# Calculated band gap, minimum optical phonon frequency and lattice parameter a for crystals of space group Fm-3m that contain sulfur

The table gives band gap, minimum optical phonon frequency and lattice parameter a of 9 crystals of space group Fm-3m that contain sulfur. These are calculated values, obtained with PBEsol in VASP.

| crystal | band gap (eV) | min. optical phonon at Γ (cm⁻¹) | a (Å) |
|---|---|---|---|
| Ca2MgSO6 | 2.869 | -154 | 7.3274 |
| Sr2MgSO6 | 2.226 | 138 | 7.5116 |
| Ba2MgSO6 | 1.511 | 146 | 7.7701 |
| Ba2SrSO6 | 3.591 | 114 | 8.1356 |
| AlPb2PS6 | 0.000 | -162 | 9.2188 |
| YPb2PS6 | 0.000 | -175 | 9.5353 |
| Ba2ZnWS6 | 0.000 | -98 | 9.5764 |
| Ba2HfTiS6 | 0.000 | -105 | 9.7113 |
| Ba2TaBiS6 | 0.951 | -113 | 10.1352 |

Sorting by band gap roughly reverses the order by lattice parameter a. A larger band gap mostly means a smaller lattice parameter a. Compare Ba2TaBiS6 and AlPb2PS6. Band gap: 0.951 eV and 0.000 eV. Lattice parameter a: 10.1352 Å and 9.2188 Å. So Ba2TaBiS6 has the larger band gap but the larger lattice parameter a. Moving down the group in Ca2MgSO6 2.869 eV, Sr2MgSO6 2.226 eV, Ba2MgSO6 1.511 eV, the band gap decreases every time. Read negative values as imaginary frequencies. Any such value means this form of the structure is not stable.